Table of minimum direct gap and volume per atom for crystals of four elements

The table below lists the minimum direct gap and volume per atom of 13 crystals of four elements, calculated with PBEsol in VASP. The column for mean atomic mass requires no calculation, since it is determined by the chemical formula.

```
crystal,structure,minimum direct gap (eV),mean atomic mass (u),volume per atom (Å³)
K2CuBiI6,Fm-3m,1.09,111.21,39.2
ZnCd4Se3S2,Imm2,0.69,81.61,25.5
Na2CdSnSe4,I-42m,1.47,74.12,24.6
Al8SbAs6P,Pmm2,0.87,51.13,23.3
AlGaP2S8,C2,2.23,34.59,21.7
CsKPtF6,F-43m,2.67,53.45,18.3
ZnCu2SiS4,Pmn2_1,1.38,43.60,17.6
Sr2YTaO6,I4/m,3.90,54.11,14.0
MgZn2SnO4,P-42m,0.90,42.22,13.5
Zn3CdSn2O8,Imm2,0.66,48.14,12.3
LiTa2CuO6,R32,0.92,52.84,10.8
YAlGa2N4,I-4m2,0.60,38.92,10.7
ZnCdSi2O6,Cm,1.39,33.00,9.6
```

The crystals Sr2YTaO6 and YAlGa2N4 mark the two ends of the range in minimum direct gap, with 3.90 eV and 0.60 eV, respectively. For the crystals considered here, the minimum direct gap and the volume per atom vary largely independently of each other.